**Maximum zone-centre phonon frequency without LO shift, minimum optical phonon frequency and density of crystals that contain germanium**

For 6 crystals that contain germanium, we calculated maximum zone-centre phonon frequency without LO shift, minimum optical phonon frequency and density with PBEsol in CP2K. The results are in the table.

```
crystal            max. phonon at Γ, no LO shift (cm⁻¹)  min. optical phonon at Γ (cm⁻¹)  density (g/cm³)
PtGe (P2_13)                                        197                               42            13.52
Lu2AgGe2 (P4/mbm)                                   231                               49             9.97
GePbTeSe (P4/mmm)                                   113                             -126             7.01
GeSnSe4 (Imma)                                      238                               37             5.58
ZrGeO4 (C2/m)                                       871                               83             4.77
Si4Ge3Sn (Pmm2)                                     391                               65             3.99
```

Where the maximum zone-centre phonon frequency without LO shift is higher, the density is usually lower. Not all crystals follow this. PtGe has a higher maximum zone-centre phonon frequency without LO shift than GePbTeSe, 197 cm⁻¹ against 113 cm⁻¹. Its density, 13.52 g/cm³, is still higher than the 7.01 g/cm³ of GePbTeSe. Read negative frequencies in the table as imaginary ones. If one occurs, the structure is not stable in this form.